**Minimum direct gaps of crystals of four elements**

We calculated the minimum direct gaps of 11 crystals of four elements. The method was LAK, and the runs were done in VASP. The atoms were not relaxed in these runs. That step had been done before, with rev-vdW-DF2. The mean atomic mass is given by the composition. The calculations do not produce it.

| crystal | minimum direct gap (eV) | mean atomic mass (u) |
|---|---|---|
| HgSbI2N (Amm2) | 1.83 | 118.03 |
| HgAsI2N (Amm2) | 1.62 | 108.66 |
| GePbI2Cl2 (R-3m) | 1.68 | 100.75 |
| HgPI2N (Amm2) | 1.55 | 99.87 |
| TaPb2BiO6 (Pmm2) | 1.99 | 90.03 |
| InAgBrCl (Amm2) | 2.39 | 84.51 |
| In2GeBi2S7 (P-3m1) | 1.48 | 78.72 |
| Ba2TaBiO6 (Pmm2) | 2.79 | 76.06 |
| TaSn2BiO6 (Pmm2) | 2.20 | 72.33 |
| Sr2TaBiO6 (Pmm2) | 2.69 | 66.12 |
| PbHClO (C2/m) | 3.54 | 64.91 |

Put the mean atomic mass next to the minimum direct gap. Where the mean atomic mass is higher, the minimum direct gap is mostly smaller. Not every pair follows this. For HgSbI2N, the mean atomic mass is 118.03 u, above the 78.72 u of In2GeBi2S7. But the minimum direct gap of HgSbI2N is 1.83 eV, which is larger than the 1.48 eV of In2GeBi2S7.